**Transverse speed of sound, formation energy and elastic constant C12 of crystals of three elements**

The table lists transverse speed of sound, formation energy and elastic constant C12 for 13 crystals of three elements, calculated with PBEsol in the unnamed code.

\begin{tabular}{lrrrr}
\hline
crystal & structure & transverse speed of sound (km/s) & formation energy (eV/atom) & C12 (GPa) \\
\hline
YZrN2 & R-3m & 4.848 & -1.9263 & 108.01 \\
V3MoC2 & P-3m1 & 4.526 & -0.4572 & 119.31 \\
NbWC & P3m1 & 3.601 & -0.3551 & 136.27 \\
TiNbGe & P-62m & 3.380 & -0.6246 & 114.17 \\
YGaO3 & R32 & 3.349 & -2.6488 & 149.06 \\
Ti2AlAg & P3m1 & 3.146 & -0.1190 & 85.67 \\
ZrHfN2 & R3m & 3.142 & -1.5262 & 143.33 \\
HfNbN & P4/nmm & 3.132 & -1.2126 & 166.85 \\
Ti2Co3Pt3 & R-3m & 3.085 & -0.5824 & 160.29 \\
LiBiO3 & R-3c & 2.976 & -1.2457 & 75.08 \\
LuGaO3 & R-3 & 2.806 & -2.6929 & 165.02 \\
VWC2 & R3m & 2.483 & 0.2946 & 201.18 \\
Ga2CdSe4 & I-4 & 1.953 & -0.5917 & 23.42 \\
\hline
\end{tabular}

Of the crystals listed, VWC2 has the highest formation energy and LuGaO3 the lowest. The data show no clear dependence of formation energy on elastic constant C12. Similar elastic constant C12, different formation energy: HfNbN (166.85 GPa, -1.2126 eV/atom) and LuGaO3 (165.02 GPa, -2.6929 eV/atom).